**Computed values: Grüneisen parameter, mean nearest-neighbour distance and density of crystals of two elements**

The table covers 14 crystals of two elements. Its columns give the Grüneisen parameter, mean nearest-neighbour distance and density, computed with PET-OMAD-S in UPET.

| crystal | Grüneisen parameter at 300 K | mean nearest-neighbour distance (Å) | density (g/cm³) |
|---|---|---|---|
| CrW (CsCl type) | 1.82 | 2.5949 | 14.557 |
| ZnAu (CsCl type) | 3.38 | 2.7068 | 14.268 |
| NaPt2 (cubic Laves) | 1.68 | 2.7960 | 13.125 |
| V3W (Fm-3m) | 1.60 | 2.6054 | 10.265 |
| Cr3Sn (Pm-3n) | 2.02 | 2.4345 | 8.624 |
| Al3Ru2 (I4/mmm) | 1.75 | 2.5348 | 6.998 |
| OsP4 (P2_1/c) | 1.21 | 2.2166 | 6.830 |
| NbSi2 (P6_422) | 1.57 | 2.5709 | 5.729 |
| GeO2 (I4_1/amd) | 0.93 | 1.8745 | 5.522 |
| SrO (rock salt) | 1.52 | 2.5622 | 5.115 |
| YAl (CsCl type) | 1.45 | 3.0859 | 4.253 |
| BaSr3 (Fm-3m) | 1.11 | 4.0965 | 3.139 |
| AlN (P4_2/mnm) | 0.73 | 1.8678 | 3.122 |
| LiAl3 (Cu3Au type) | 1.17 | 2.8279 | 2.281 |

The largest Grüneisen parameter belongs to ZnAu, with 3.38. The smallest Grüneisen parameter belongs to AlN, with 0.73. Compare the density with the Grüneisen parameter. In most cases the crystal whose density is higher also has the larger Grüneisen parameter. NaPt2 and Cr3Sn break the pattern. With 13.125 g/cm³ against 8.624 g/cm³, NaPt2 has the higher density. Its Grüneisen parameter of 1.68 is smaller than the 2.02 of Cr3Sn.